# Calculated volume per atom, density and formation energy for crystals of space group R3m that contain nitrogen

Here we collect 20 crystals of space group R3m that contain nitrogen. For each, the volume per atom, density and formation energy were calculated with PBEsol, using VASP.

```
crystal     volume per atom (Å³)  density (g/cm³)  formation energy (eV/atom)
GaIn6As6N                 25.854              5.6                      −0.019
Ga6InSb5N2                24.239              5.7                       0.166
Ga4InSb3N2                22.070              5.9                       0.138
CaAsCN                    20.539              2.9                      −0.261
AlGa4As4N                 20.444              5.0                      −0.195
Al3In2P4N                 20.188              3.7                      −0.332
Al4AsP2N                  18.342              2.9                      −0.502
Al3GaAs2N2                15.909              4.3                      −0.450
In2B3As4N                 15.869              6.0                       0.172
GaBSbN                    15.035              6.0                       0.025
AlIn4N5                   14.477              6.4                      −0.245
ZrHf2N2                   13.761             11.5                      −1.632
Ga5AsN4                   13.217              6.0                      −0.342
Al4AsN3                   12.995              3.6                      −0.984
HfGe2N4                   11.164              8.1                      −0.544
HfNb4C2N3                 10.913              9.4                      −1.126
Sc2Ga2InN5                10.758              6.4                      −0.840
Hf2TiNb2N5                10.609             10.3                      −1.675
Ti3Mo2C2N3                 9.721              6.9                      −0.998
AlBN2                      8.196              3.3                      −1.068
```

In2B3As4N has the highest formation energy of the table, 0.172 eV/atom. At the other end is Hf2TiNb2N5, with −1.675 eV/atom. Crystals with a higher formation energy mostly have a larger volume per atom as well, although this is a tendency rather than a strict rule. An exception appears with In2B3As4N and CaAsCN. The volume per atom of In2B3As4N is smaller (15.869 Å³, against 20.539 Å³ for CaAsCN), even though In2B3As4N has the higher formation energy (0.172 eV/atom, against −0.261 eV/atom). If we separate out the 4 crystals that contain hafnium, their formation energy averages −1.244 eV/atom. For the rest, the average is −0.358 eV/atom.